Computed values of formation energy and volume per atom for crystals of space group R3m that contain oxygen

The table lists the formation energy and volume per atom of 12 crystals of space group R3m that contain oxygen, calculated with MACE-MPA-0 in MACE 0.3.16.

| crystal | formation energy (eV/atom) | volume per atom (Å³) |
|---|---|---|
| MgCu2O4 | -1.1861 | 10.549 |
| MgO | -2.7563 | 12.141 |
| MgZn3O4 | -1.8636 | 12.372 |
| MgZn6O7 | -1.7367 | 12.395 |
| AlInHgO4 | -1.7732 | 12.948 |
| ScAlSb2O6 | -2.3644 | 13.601 |
| ScGe3H3O6 | -1.5162 | 14.113 |
| InCuO2 | -1.0154 | 14.276 |
| MgHg4O5 | -0.7650 | 17.162 |
| Si2GeSnO8 | -2.2037 | 20.937 |
| Mg4Se3O | -1.4127 | 23.320 |
| Ti3GeO8 | -2.8122 | 23.963 |

The formation energy does not follow the volume per atom in any recognisable way within this table. The highest formation energy in the table belongs to MgHg4O5, the lowest formation energy to Ti3GeO8.